Calculations with r2SCAN in the unnamed code gave the mean nearest-neighbour distance and density of 15 crystals of three elements. The table shows the results. The mean atomic mass is not a calculated result. It follows from the formula.

\begin{tabular}{lrrr}
\hline
crystal & mean atomic mass (u) & mean nearest-neighbour distance (Å) & density (g/cm³) \\
\hline
ScBiO3 (R32) & 60 & 2.1676 & 7.165 \\
CaHgCl3 (R3c) & 69 & 2.7799 & 4.035 \\
Ni3Ag2Sn2 (Cm) & 90 & 2.5235 & 8.988 \\
Zr3HfO8 (P-42m) & 48 & 2.0661 & 7.137 \\
K6MnCl8 (Fm-3m) & 38 & 2.8601 & 1.995 \\
MgSeO4 (Cmcm) & 28 & 1.7029 & 3.830 \\
Hg3TeS2 (P3m1) & 132 & 2.6032 & 7.562 \\
NbNiGe2 (P4/nmm) & 74 & 2.5143 & 8.312 \\
Si3SnO8 (Pmmm) & 28 & 1.7988 & 5.152 \\
FePtSi4 (R-3m) & 61 & 2.3045 & 7.109 \\
TiNiGe (half-Heusler) & 60 & 2.4330 & 6.710 \\
Zr3Al4C6 (R-3m) & 35 & 2.1298 & 4.756 \\
Ce3SnO8 (C2/m) & 56 & 2.2593 & 7.188 \\
ZnGaAu (P-62m) & 111 & 2.6349 & 10.979 \\
AuSn2Sb2 (C222) & 136 & 2.8319 & 8.518 \\
\hline
\end{tabular}

In most cases, a higher mean atomic mass comes with a higher density. CaHgCl3 and Zr3HfO8 break the pattern. The mean atomic mass is 69 u for CaHgCl3 and 48 u for Zr3HfO8. The density is 4.035 g/cm³ for CaHgCl3 and 7.137 g/cm³ for Zr3HfO8, so that of CaHgCl3 is lower. The atoms of CaHgCl3 are heavier than those of Zr3HfO8. They also take up more room, 28.563 Å³ per atom against 11.248 Å³. This is why CaHgCl3 is still the less dense crystal. This is not the only exception. For FePtSi4 and Ce3SnO8, the mean atomic mass is 61 u and 56 u, so FePtSi4 has the higher mean atomic mass. The density is 7.109 g/cm³ for FePtSi4 and 7.188 g/cm³ for Ce3SnO8, so the density of FePtSi4 is lower.